**Calculated formation energy, density, volume per atom and Fermi velocity of crystals of space group R3m**

The table lists the formation energy, density, volume per atom and Fermi velocity of 7 crystals of space group R3m, calculated with LDA in SIESTA.

| crystal | formation energy (eV/atom) | density (g/cm³) | volume per atom (Å³) | mean Fermi velocity (×10⁵ m/s) |
|---|---|---|---|---|
| MgSiSb2 | 0.12 | 4.064 | 30.2 | 3.59 |
| MgSnSb2 | -0.05 | 4.747 | 33.8 | 3.62 |
| NaGaTeSe | -0.18 | 4.642 | 26.8 | 3.73 |
| TaNbSiC | -0.49 | 9.550 | 13.6 | 4.99 |
| NbBiCl | -0.69 | 8.052 | 23.2 | 4.67 |
| TiWN | -1.16 | 11.611 | 11.7 | 4.08 |
| GaAgO2 | -1.22 | 6.750 | 12.9 | 1.33 |

Of all crystals in the table, MgSnSb2 has the largest volume per atom, at 33.8 Å³. TiWN has the smallest, at 11.7 Å³. There is a tendency for the formation energy to be higher in crystals whose volume per atom is larger. The trend is broken by MgSnSb2 and MgSiSb2. With 33.8 Å³, MgSnSb2 has a larger volume per atom than MgSiSb2 with 30.2 Å³, but the formation energy of MgSnSb2 (-0.05 eV/atom) is lower than that of MgSiSb2 (0.12 eV/atom).